The 10 crystals of space group P6_3/mmc in the following table are characterised by their minimum direct gap and density, each value being the result of a calculation with PBE+D3(BJ) in CP2K 2026.2.

| crystal | minimum direct gap (eV) | density (g/cm³) |
|---|---|---|
| NaCl | 4.74 | 1.78 |
| SiO2 | 6.72 | 1.93 |
| NaS | 1.26 | 2.16 |
| MgO | 3.18 | 2.93 |
| InS | 0.70 | 4.63 |
| SnC | 1.05 | 4.83 |
| InSe | 0.34 | 5.40 |
| SrSnO3 | 2.03 | 5.44 |
| CuBr | 0.46 | 5.52 |
| InTe | 0.32 | 5.61 |

Of the crystals listed, SiO2 has the largest minimum direct gap, 6.72 eV, and InTe the smallest, at 0.32 eV. The minimum direct gap broadly moves against the density, so that crystals whose density is higher tend to have a minimum direct gap that is smaller. A departure from this tendency is seen for SrSnO3 and InS. Of the two, SrSnO3 has the higher density, 5.44 g/cm³ compared with 4.63 g/cm³, whereas its minimum direct gap, 2.03 eV, is larger than the 0.70 eV of InS. Averaged over the 3 crystals that contain oxygen, the minimum direct gap comes to 3.98 eV, compared with 1.27 eV for the remainder.